Calculated values: distance to the site's neighbours and change in volume per atom of point defects in crystals that contain sulfur

This table covers 18 point defects in crystals that contain sulfur. Their distance to the site's neighbours and change in volume per atom were obtained from calculations with PET-OMat-S+D3(BJ) in UPET 0.3.1.

```
crystal,crystal structure,defect,mean distance to neighbours (Å),change in volume (%)
HfS2,CdI2 type,"Br-doped, cell of 27 atoms",2.7816,0.65
Al2SeS,P-6m2,"P-doped, −2.25% biaxial strain in the (0001) plane, cell of 32 atoms",2.2954,-1.19
Se2S7,P1,12.5% As,2.2839,-0.96
Al2Ga2Se3S,P3m1,25% Cl,2.6758,-0.23
HfTiS4,P-3m1,11.1% Sb,2.5590,0.43
Sb2S3,R-3m,"As-doped, +1.5% biaxial strain in the (0001) plane, cell of 35 atoms",2.8562,-0.23
HfS3,P2_1/m,"16.7% I, +1.5% biaxial strain in the (001) plane",2.5672,2.50
In2CS,P3m1,"12.5% Ti, +1% biaxial strain in the (0001) plane",2.1085,-1.01
Zn6TeS5,P3m1,"Cl-doped, cell of 48 atoms",2.5806,1.24
Sb2SeSI2,Pmn2_1,"Pb-doped, cell of 24 atoms",3.0450,0.49
Zn4SeS3,Pm,6.25% In,2.5023,1.58
Sn3Se4S2,P3m1,12.5% Cl,2.8022,0.29
MgS,P6_3mc,"Li-doped, cell of 48 atoms",2.4006,0.18
CuInS2,I-42d,25% Pt,2.3587,1.84
MgZn4Se2S3,R3m,11.1% Cl,2.6553,1.65
In2SeS,R3m,"Cl-doped, cell of 32 atoms",2.7172,1.11
HfSnS4,P-3m1,"Zr-doped, cell of 24 atoms",2.5619,0.14
Sn3Se5S,P3m1,"Sb-doped, cell of 36 atoms",2.7582,-0.10
```

HfS3 with 16.7% I shows the largest change in volume per atom in the table (2.50 %), while P-doped Al2SeS shows the smallest change in volume per atom (-1.19 %). Knowing the distance to the site's neighbours of one of these crystals gives little indication of its change in volume per atom. Averaged over the 3 crystals that contain zinc, the change in volume per atom is 1.49 %, compared with 0.26 % for the remaining entries.